What follows are the calculated band gaps of 9 crystals that contain hafnium. The method was revPBE, and the program was ABINIT 10.8.3. A separate method, PBE, was used to relax the structures first. The mean atomic mass comes from the formula alone, not from the calculations. Whether all of these crystals can be made is a question these calculations leave open. Some exist only on paper.

| crystal | structure | band gap (eV) | mean atomic mass (u) |
|---|---|---|---|
| HfGa | WC type | 0.00 | 124 |
| HfTeH2O6 | R-3 | 2.63 | 40 |
| HfVW | Imma | 0.00 | 138 |
| HfTiPb2O6 | P4mm | 2.54 | 74 |
| HfWH2O6 | R-3 | 2.17 | 46 |
| ZrHfTiSiO8 | I-4m2 | 3.71 | 39 |
| Zr2HfN3 | P-3m1 | 0.00 | 67 |
| BaSrHfSnO6 | F-43m | 3.81 | 62 |
| HfGeO4 | P-4m2 | 1.10 | 53 |

Crystals with a higher mean atomic mass tend to have a smaller band gap. Compare HfTiPb2O6 with HfGeO4. The mean atomic mass is 74 u for HfTiPb2O6 and 53 u for HfGeO4. The band gap is 2.54 eV for HfTiPb2O6 and 1.10 eV for HfGeO4. So HfTiPb2O6 has the higher mean atomic mass but the larger band gap. Among the crystals, 6 contain oxygen. Their mean band gap is 2.66 eV, compared with 0.00 eV for the others.